## Table of crystals of the Cu3Au type with elastic constant C12 and density of states near the Fermi level

This table holds elastic constant C12 and density of states near the Fermi level of 12 crystals of the Cu3Au type. None of it is measured. I calculated everything with PBE in Quantum ESPRESSO 7.5.

\begin{tabular}{lrr}
\hline
crystal & C12 (GPa) & DOS within 0.2 eV of the Fermi level (states/eV per atom) \\
\hline
TaRu3 & 221.3 & 1.1 \\
NbRu3 & 212.3 & 1.1 \\
FeIr3 & 208.5 & 1.1 \\
ScIr3 & 199.6 & 1.0 \\
CuPt3 & 190.4 & 0.9 \\
LaTl3 & 34.7 & 0.6 \\
MnZn3 & 67.8 & 0.6 \\
VZn3 & 90.1 & 0.5 \\
ScGa3 & 45.5 & 0.4 \\
Mg3Al & 31.3 & 0.4 \\
ScAl3 & 41.7 & 0.3 \\
Al3Rh & 103.9 & 0.3 \\
\hline
\end{tabular}

Where the density of states near the Fermi level is higher, the elastic constant C12 is mostly higher as well. Compare LaTl3 and Al3Rh. The density of states near the Fermi level of LaTl3 is higher (0.6 states/eV per atom against 0.3 states/eV per atom), but its elastic constant C12, 34.7 GPa, is lower than that of Al3Rh, 103.9 GPa. TaRu3 has the highest elastic constant C12 in the table, 221.3 GPa. Mg3Al has the lowest, 31.3 GPa.